The table below lists the defect formation energy and outward shift of the neighbours of 15 hydrogen vacancies, calculated with PBE in VASP 6.6.1.

| crystal | crystal structure | defect | defect formation energy (eV) | mean outward shift of neighbours (Å) |
|---|---|---|---|---|
| MgH2 | Pbcn | H vacancy, cell of 23 atoms | 1.296 | 0.013 |
| H4NF | P6_3mc | H vacancy (site 1 of 2), cell of 35 atoms | 3.173 | -0.009 |
| CaMgH4 | P2_1/m | H vacancy (site 3 of 4), cell of 23 atoms | 1.272 | -0.009 |
| NbH2 | fluorite | H vacancy, cell of 47 atoms | -0.059 | -0.029 |
| ZrV2H2O6 | – | H vacancy, sheet, cell of 32 atoms | 0.439 | 0.098 |
| LiScCoH5 | P4/nmm | H vacancy (3-fold site), cell of 31 atoms | 0.642 | 0.049 |
| LiH2N | I-4 | H vacancy (site 1 of 2), cell of 31 atoms | 2.404 | 0.051 |
| HfVH4 | R-3m | H vacancy (10-fold site), cell of 23 atoms | 0.572 | -0.022 |
| BaTiTe2H2 | Pmm2 | H vacancy (2-fold site), +0.75% biaxial strain in the (100) plane, cell of 23 atoms | -0.196 | 0.310 |
| KCuH3 | I4/mcm | H vacancy (1-fold site), cell of 29 atoms | 0.198 | 0.358 |
| NiH2SO5 | C2/c | H vacancy, cell of 35 atoms | 2.112 | 0.143 |
| ZnH2O2 | – | H vacancy, sheet, cell of 34 atoms | 2.667 | 0.127 |
| Sr2FeH6 | Fm-3m | H vacancy, cell of 35 atoms | 1.491 | 0.035 |
| LiHF2 | R-3m | H vacancy, −2% biaxial strain in the (0001) plane, cell of 31 atoms | 3.877 | -0.120 |
| SrMg2FeH8 | P-3m1 | H vacancy (next to 1 Fe), cell of 35 atoms | 1.345 | 0.005 |

Start with the extremes: the outward shift of the neighbours is largest for the H vacancy in KCuH3, at 0.358 Å, and smallest for the H vacancy in LiHF2, at -0.120 Å. Compare the outward shift of the neighbours and defect formation energy columns: no clear pattern links them. The defects are neutral, and their energies are for atoms exchanged with the pure elements.